Computed minimum direct gap and electron affinity of selected sheets that contain selenium

For 15 sheets that contain selenium, minimum direct gap and electron affinity were computed at the HSE03 level using VASP and are summarized in the table. Geometries were taken from a preceding PBEsol relaxation.

| crystal | minimum direct gap (eV) | electron affinity (eV) |
|---|---|---|
| In2Se3 | 1.2 | 5.66 |
| Hf3SnSe7S | 1.3 | 5.42 |
| SnSe2 | 1.6 | 5.14 |
| ZrHf3Se7S | 1.0 | 4.97 |
| Hf2Se3S | 1.1 | 4.96 |
| HfSeS | 2.2 | 4.89 |
| ZrPtSe2S2 | 1.4 | 4.82 |
| GeSnSb4Se8 | 0.9 | 4.74 |
| SbAsTeSe2 | 1.0 | 4.69 |
| Sc2Se3 | 2.7 | 4.64 |
| PtSe2 | 2.1 | 4.22 |
| SbAsTe2Se | 1.0 | 4.03 |
| WSe2 | 2.0 | 3.37 |
| GeSe | 1.2 | 3.20 |
| PbSe | 1.6 | 3.03 |

The electron affinity ranges from 3.03 eV for PbSe to 5.66 eV for In2Se3. The data give no consistent trend linking minimum direct gap to electron affinity. Despite similar electron affinity (4.69 eV for SbAsTeSe2, 4.64 eV for Sc2Se3), the minimum direct gap differs markedly: 1.0 eV against 2.7 eV.